### Volume per atom, formation energy and density of crystals of space group P6/mmm that contain boron, computed values

All volume per atom, formation energy and density values for the 8 crystals of space group P6/mmm that contain boron below were calculated in VASP at the PBE level. Calculations with PBE generally produce volumes somewhat above the measured ones and, as a result, densities somewhat below them.

| crystal | volume per atom (Å³) | formation energy (eV/atom) | density (g/cm³) |
|---|---|---|---|
| Mg2MoB6 | 9.28 | -0.240 | 4.162 |
| YB2 | 12.08 | -0.578 | 5.062 |
| ZrCr3B2 | 11.47 | -0.258 | 6.485 |
| YZrCo6B4 | 10.60 | -0.526 | 7.529 |
| ZrCo3B2 | 10.33 | -0.572 | 7.758 |
| ZrRh3B2 | 12.75 | -0.634 | 9.152 |
| ZrIr3B2 | 13.13 | -0.586 | 14.528 |
| LaLuIr6B4 | 13.77 | -0.646 | 15.174 |

The formation energy and the density tend to move in opposite directions: where the formation energy is higher, the density is mostly lower. The tendency does not hold for every pair. YZrCo6B4 has the higher formation energy (-0.526 eV/atom against -0.578 eV/atom for YB2), yet its density of 7.529 g/cm³ is higher than that of YB2, at 5.062 g/cm³. Similar formation energies, -0.578 eV/atom for YB2 and -0.586 eV/atom for ZrIr3B2, go here with distinctly different densities, 5.062 g/cm³ and 14.528 g/cm³.